Computed minimum direct gap, electron affinity and ionisation energy for a set of films with (001) faces

For 9 films with (001) faces, we report the minimum direct gap, electron affinity and ionisation energy as obtained from calculations with PBEsol, run in VASP 6.6.1.

| crystal | crystal structure | film | minimum direct gap (eV) | electron affinity (eV) | ionisation energy (eV) |
|---|---|---|---|---|---|
| NaClO4(001) | Cmcm | 3.6 Å | 5.907 | 1.907 | 7.42 |
| CaI2(001) | Pnnm | 13.7 Å | 3.576 | 2.513 | 6.09 |
| ZnWO4(001) | P2/c | 9.9 Å | 3.071 | 4.938 | 7.81 |
| K3SbS4(001) | I-43m | 7.7 Å | 2.257 | 3.590 | 5.85 |
| GeO2(001) | P4_12_12 | 7.2 Å | 2.189 | 5.877 | 8.07 |
| YWN3(001) | C2/c | 5.8 Å | 1.670 | 3.655 | 5.31 |
| LiGaO2(001) | I4_1/amd | 4.3 Å | 1.296 | 4.912 | 5.78 |
| Si(001) | diamond | 21.7 Å, H-capped | 0.680 | 4.082 | 4.76 |
| PtSb2(001) | Pa-3 | 6.5 Å | 0.301 | 4.461 | 4.63 |

The ionisation energies and minimum direct gaps in the table broadly rise together, so that a crystal with a higher ionisation energy usually also has a larger minimum direct gap. One departure from this trend is GeO2(001): its ionisation energy of 8.07 eV is higher than that of CaI2(001) (6.09 eV), yet its minimum direct gap, 2.189 eV, is smaller than the 3.576 eV of CaI2(001). Among the crystals listed, the largest minimum direct gap belongs to NaClO4(001) (5.907 eV) and the smallest minimum direct gap to PtSb2(001) (0.301 eV).